For 8 crystals that contain tin we calculated the band gap and effective electron mass with r2SCAN, using VASP. The results are collected in the table below. The mean atomic mass is not a calculated quantity but follows directly from the chemical formula.

| crystal | structure | mean atomic mass (u) | band gap (eV) | electron mass (mₑ) |
|---|---|---|---|---|
| GeSnTeSe | R3m | 99.48 | 0.533 | 0.24 |
| IrSnSe | P2_1/c | 129.97 | 0.558 | 2.08 |
| Si3Sn2C | P321 | 55.61 | 0.681 | 0.40 |
| Zn2CdSn3Se3S3 | P31m | 77.70 | 0.805 | 0.43 |
| Na2SnAs2 | Ibam | 62.91 | 1.008 | 0.54 |
| Cs2SnBr3Cl3 | R-3m | 81.18 | 2.271 | 0.49 |
| CaSnO3 | cubic perovskite | 41.36 | 2.538 | 0.25 |
| RbSn2P3O12 | R-3 | 33.77 | 4.552 | 0.52 |

Values of the effective electron mass range from 0.24 mₑ for GeSnTeSe to 2.08 mₑ for IrSnSe. The data show no consistent trend linking the band gap to the effective electron mass.